Computed band gap, ionisation energy and electron affinity of films with (110) faces

All values in the following table come from vdW-DF-C09 calculations in SIESTA 5.4.2 and give the band gap, ionisation energy and electron affinity of 6 films with (110) faces.

| crystal | crystal structure | film | band gap (eV) | ionisation energy (eV) | electron affinity (eV) |
|---|---|---|---|---|---|
| GaAgSe2(110) | I-42d | 6.3 Å | 1.512 | 5.79 | 4.28 |
| CdTe(110) | zinc blende | 7.0 Å | 1.606 | 5.16 | 3.56 |
| GaAs(110) | zinc blende | 16.1 Å | 0.815 | 4.87 | 4.05 |
| MgZnO2(110) | P4/mmm | 8.6 Å | 1.440 | 4.59 | 3.15 |
| InSb(110) | zinc blende | 13.8 Å | 0.488 | 4.45 | 3.97 |
| KH(110) | rock salt | 11.9 Å | 2.693 | 3.10 | 0.41 |

There is a general tendency for the electron affinity to be larger in crystals whose ionisation energy is higher, with some exceptions. One exception to this is CdTe(110), which has a higher ionisation energy than GaAs(110) (5.16 eV against 4.87 eV), yet its electron affinity of 3.56 eV is smaller than the 4.05 eV of GaAs(110). Of all the crystals in the table, GaAgSe2(110) has the highest ionisation energy at 5.79 eV, while KH(110) has the lowest at 3.10 eV.